**How crystals of space group R-3m that contain tellurium compare in formation energy and lattice parameter a**

For 8 crystals of space group R-3m that contain tellurium, we calculated the formation energy and lattice parameter a. The calculations used vdW-DF-cx and were carried out in SIESTA 5.4.2.

| crystal | formation energy (eV/atom) | a (Å) |
|---|---|---|
| Pb5Te2S3 | -0.587 | 4.37 |
| Sn5Te2S3 | -0.510 | 4.28 |
| Bi2Te2Se | -0.328 | 4.34 |
| Ge5Te2S3 | -0.287 | 4.01 |
| ZnPbTe2 | -0.258 | 4.29 |
| MnBi2Te4 | -0.152 | 4.33 |
| Sb2Te3 | -0.137 | 4.33 |
| AgBiTe2 | -0.100 | 4.40 |

AgBiTe2 has the highest formation energy in the table. The lowest belongs to Pb5Te2S3. The formation energy and the lattice parameter a do not follow each other in any obvious way. On average, the formation energy is -0.461 eV/atom for the 3 crystals that contain sulfur. For the rest, it is -0.195 eV/atom. The series Ge5Te2S3 -0.287 eV/atom, Sn5Te2S3 -0.510 eV/atom, Pb5Te2S3 -0.587 eV/atom swaps one element for the next one down its group. Each swap lowers the formation energy.